### Formation energy and mean nearest-neighbour distance of crystals that contain ruthenium

The table gives the formation energy and mean nearest-neighbour distance calculated for 10 crystals that contain ruthenium. The calculations were performed with Quantum ESPRESSO at the PBE level. The values of the mean atomic mass follow from the formula of each crystal and are not computed quantities.

\begin{tabular}{lrrr}
\hline
crystal & formation energy (eV/atom) & mean atomic mass (u) & mean nearest-neighbour distance (Å) \\
\hline
PdRu4Si (P-6m2) & 0.1757 & 89.8 & 2.527 \\
NbRu2Mo (P4mm) & 0.0481 & 97.7 & 2.596 \\
CoNiRuSi6 (Imm2) & -0.3767 & 43.0 & 2.338 \\
Nb2RuN3 (P-62m) & -0.3795 & 54.8 & 2.185 \\
Al3CoNiRu (P4mm) & -0.6217 & 49.9 & 2.517 \\
IrRu3O8 (P2/m) & -0.9728 & 52.0 & 1.957 \\
RbRu2BiO6 (P4/mmm) & -1.0311 & 59.3 & 2.125 \\
SrCu3Ru4O12 (Im-3) & -1.0609 & 43.7 & 1.990 \\
TiIr2RuO8 (Pmmm) & -1.3676 & 55.1 & 1.978 \\
Ba2NbRuO6 (Fm-3m) & -2.4082 & 56.5 & 2.194 \\
\hline
\end{tabular}

The smallest mean nearest-neighbour distance is obtained for IrRu3O8, with 1.957 Å, and the largest for NbRu2Mo, with 2.596 Å. A tendency for the formation energy to be higher in crystals whose mean nearest-neighbour distance is larger can be seen in the table.

An exception is found for Ba2NbRuO6 and IrRu3O8. The mean nearest-neighbour distance of Ba2NbRuO6 is larger (2.194 Å against 1.957 Å), yet its formation energy is lower (-2.4082 eV/atom against -0.9728 eV/atom). A similar mean nearest-neighbour distance does not imply a similar formation energy, as shown by Nb2RuN3 (2.185 Å, -0.3795 eV/atom) and Ba2NbRuO6 (2.194 Å, -2.4082 eV/atom).